For 11 point defects in crystals that contain selenium, the change in volume per atom and distance to the site's neighbours were calculated with rev-vdW-DF2 in VASP 6.6.1, and the results are collected in the following table.

| crystal | crystal structure | defect | change in volume (%) | mean distance to neighbours (Å) |
|---|---|---|---|---|
| ZrHfSe4 | P-3m1 | 25% Br, +1.5% biaxial strain in the (0001) plane | 1.571 | 2.81 |
| Mo4Se5S3 | P3m1 | 20% P | -2.619 | 2.42 |
| HfPt3Te4Se4 | P3m1 | P-doped, cell of 36 atoms | -1.590 | 2.38 |
| Ge3SnTeSe3 | Pm | 16.7% Sb | 0.832 | 2.92 |
| Se5S | P1 | 6.67% Sb | -0.273 | 2.69 |
| HfTiSe2S2 | P3m1 | Bi-doped, cell of 24 atoms | 0.657 | 3.09 |
| In2TeSe | P-6m2 | 25% As | -2.635 | 2.64 |
| HfTiSe4 | P-3m1 | 6.25% Cl | -0.584 | 2.63 |
| WMoTeSe3 | P-3m1 | 25% In | 2.189 | 2.93 |
| Ge4TeSeS2 | Pm | 25% Ga | -1.446 | 2.57 |
| HfSn4Se10 | P-3m1 | 8.33% Bi | 0.324 | 2.88 |

Of all entries, the change in volume per atom of WMoTeSe3 with 25% In is the largest, with 2.189 %. The change in volume per atom of In2TeSe with 25% As is the smallest, with -2.635 %. As a rule, though not without exceptions, the crystals with the larger changes in volume per atom are also those with the larger distances to the site's neighbours. An exception is provided by ZrHfSe4 with 25% Br and Bi-doped HfTiSe2S2. The change in volume per atom is larger for ZrHfSe4 with 25% Br, at 1.571 % compared with 0.657 %, yet the distance to the site's neighbours of ZrHfSe4 with 25% Br is smaller, at 2.81 Å compared with 3.09 Å.